### Calculated defect formation energy, gap between filled and empty levels and outward shift of the neighbours of point defects in crystals that contain zinc

The defect formation energy, gap between filled and empty levels and outward shift of the neighbours in this table rest on calculations with PBEsol in the unnamed plane-wave code and cover 8 point defects in crystals that contain zinc.

| crystal | crystal structure | defect | defect formation energy (eV) | gap between filled and empty levels (eV) | mean outward shift of neighbours (Å) |
|---|---|---|---|---|---|
| Zn5Se2S3 | R3m | S vacancy (site 2 of 3), cell of 29 atoms | 3.787 | 1.445 | −0.2 |
| Zn3Cd4SeS6 | R3m | S vacancy (site 5 of 6), cell of 41 atoms | 3.786 | 0.688 | −0.2 |
| ZnSe | R3m | Se vacancy (site 4 of 4), cell of 31 atoms | 3.527 | 1.464 | −0.1 |
| Zn2TeSe | P-4m2 | Te vacancy, cell of 31 atoms | 2.859 | 1.325 | −0.1 |
| ZnHg2Te3 | Cm | Zn vacancy (site 2 of 2), cell of 23 atoms | 1.769 | 0.000 | −0.2 |
| Mg2Zn4Te5Se | P3m1 | Zn-on-Mg antisite (site 1 of 2), cell of 36 atoms | 0.787 | 0.804 | −0.1 |
| Ca3Zn2Cu2P4 | P-3m1 | Ca-on-Zn antisite, cell of 44 atoms | −0.053 | 0.000 | 0.2 |
| HgZnTe2 | P6_3mc | Zn-on-Hg antisite, cell of 32 atoms | −0.543 | 0.072 | −0.1 |

Of all entries, the S vacancy in Zn5Se2S3 has the highest defect formation energy (3.787 eV) and the Zn-on-Hg antisite in HgZnTe2 the lowest defect formation energy (−0.543 eV). Crystals with a higher defect formation energy tend to have a smaller outward shift of the neighbours, though not in every case. Against the trend, the outward shift of the neighbours of the Se vacancy in ZnSe is larger than that of the Zn vacancy in ZnHg2Te3, −0.1 Å against −0.2 Å, although its defect formation energy is higher, 3.527 eV against 1.769 eV. The mean defect formation energy is 2.949 eV for the 5 crystals that contain selenium and 0.391 eV for all other entries.